The Fermi velocity and density of states near the Fermi level of 8 crystals that contain chromium were calculated with r2SCAN+rVV10 by means of VASP. The values are reported in the table below. The geometries had been obtained in advance by relaxation with PBE.

| crystal | mean Fermi velocity (×10⁵ m/s) | DOS within 0.2 eV of the Fermi level (states/eV per atom) |
|---|---|---|
| Cr2GeP (P-6m2) | 2.44 | 0.61 |
| CrWSiN (Pmm2) | 2.94 | 0.47 |
| CrN (WC type) | 3.34 | 0.70 |
| TaCrC2 (P-6m2) | 3.63 | 0.64 |
| CrSb (NiAs type) | 5.04 | 0.42 |
| MnCrSb2 (P-3m1) | 5.71 | 0.41 |
| MnCrBi2 (P-3m1) | 7.14 | 0.33 |
| CrTe (rock salt) | 7.78 | 0.37 |

A tendency is seen for the density of states near the Fermi level to decrease as the Fermi velocity increases: crystals with a higher Fermi velocity mostly show a lower density of states near the Fermi level. Comparison of CrN with Cr2GeP shows a departure from this pattern. The Fermi velocity of CrN is higher (3.34 ×10⁵ m/s compared with 2.44 ×10⁵ m/s), whereas its density of states near the Fermi level is higher (0.70 states/eV per atom compared with 0.61 states/eV per atom). The values of the density of states near the Fermi level extend from 0.33 states/eV per atom, obtained for MnCrBi2, up to 0.70 states/eV per atom, obtained for CrN.